Volume per atom, density and band gap across crystals of three elements

Calculations with GFN1-xTB in tblite supplied the volume per atom, density and band gap for the 10 crystals of three elements listed here. The mean atomic mass is included for reference. It depends only on the formula and not on any calculation.

```
crystal   structure  volume per atom (Å³)  density (g/cm³)  band gap (eV)  mean atomic mass (u)
Cu2HgI4       P-42m                34.030              5.8          2.637                   119
Ag2ICl         P4mm                25.929              6.1          2.225                    95
InMo6Se8        R-3                19.892              7.4          0.000                    88
NbMo3Se8       Pmm2                19.227              7.3          0.000                    84
WMoS4          Pmmn                17.323              6.5          1.463                    68
Si4Ge3Sn         Pm                23.880              3.9          0.000                    56
ZrMo2S6          Cm                18.874              4.6          0.000                    53
Ge3SnC4        C2/m                13.344              6.0          0.675                    48
AlB5As6          Pm                14.387              5.1          0.262                    44
Si3Ge2C          Pm                18.538              3.6          0.000                    40
```

Among these crystals, Cu2HgI4 has the largest volume per atom, at 34.030 Å³, and Ge3SnC4 the smallest, at 13.344 Å³. Broadly speaking, volume per atom and mean atomic mass increase together in this table. The tendency does not hold everywhere. For Si4Ge3Sn, the volume per atom is 23.880 Å³, above the 19.227 Å³ of NbMo3Se8, but the mean atomic mass of Si4Ge3Sn, 56 u, is lower than that of NbMo3Se8, 84 u.